# Bulk modulus, Poisson's ratio and lattice parameter a of crystals of space group P-43m

Using Tersoff in LAMMPS 22 Jul 2025, the bulk modulus, Poisson's ratio and lattice parameter a were calculated for 6 crystals of space group P-43m, and the results are tabulated below.

| crystal | bulk modulus (GPa) | Poisson's ratio | a (Å) |
|---|---|---|---|
| SiC7 | 351 | 0.119 | 3.78 |
| Si7C | 122 | 0.257 | 5.14 |
| Si7Ge | 95 | 0.264 | 5.46 |
| Si5Ge3 | 89 | 0.242 | 5.51 |
| Si3Ge5 | 84 | 0.221 | 5.57 |
| SiGe7 | 78 | 0.204 | 5.63 |

The bulk modulus of SiC7 is the highest in the table, at 351 GPa, and that of SiGe7 the lowest, at 78 GPa. The bulk modulus and the lattice parameter a put the crystals in exactly opposite orders.